# Crystals of space group P-62m that contain gallium and their lattice parameter a and density

For 10 crystals of space group P-62m that contain gallium we compute the lattice parameter a and density with MACE-MPA-0, using MACE, and collect the results in the table below. The calculations do not produce the mean atomic mass. We obtain it from the formula.

<table>
<tr><th>crystal</th><th>a (Å)</th><th>density (g/cm³)</th><th>mean atomic mass (u)</th></tr>
<tr><td>TiGaP</td><td>6.72</td><td>5.417</td><td>50</td></tr>
<tr><td>Ga2Ni6B</td><td>6.36</td><td>8.501</td><td>56</td></tr>
<tr><td>GaFe6Ge2</td><td>6.86</td><td>8.060</td><td>61</td></tr>
<tr><td>NbGaP</td><td>6.93</td><td>6.843</td><td>65</td></tr>
<tr><td>GdMgGa</td><td>7.31</td><td>5.999</td><td>84</td></tr>
<tr><td>TaGaP</td><td>6.96</td><td>9.850</td><td>94</td></tr>
<tr><td>GaAg2</td><td>7.78</td><td>9.112</td><td>95</td></tr>
<tr><td>HfGaNi</td><td>6.81</td><td>10.985</td><td>102</td></tr>
<tr><td>Lu3Ga5Ni</td><td>6.79</td><td>9.329</td><td>104</td></tr>
<tr><td>GaBi5</td><td>6.10</td><td>10.208</td><td>186</td></tr>
</table>

For the density, HfGaNi marks the upper end of the table at 10.985 g/cm³, and TiGaP marks the lower end at 5.417 g/cm³. The table shows a general tendency for the mean atomic mass to rise as the density rises. Ga2Ni6B and GdMgGa depart from the trend. With a density of 8.501 g/cm³, Ga2Ni6B exceeds GdMgGa (5.999 g/cm³), yet the mean atomic mass of Ga2Ni6B, 56 u, is lower than that of GdMgGa, 84 u. The heavier atoms of GdMgGa would by themselves make it denser than Ga2Ni6B. The room they take up reverses this: the volume per atom is 23.19 Å³ for GdMgGa and 10.90 Å³ for Ga2Ni6B. A mean density of 9.605 g/cm³ characterizes the 3 crystals that contain nickel, compared with 7.927 g/cm³ for the others.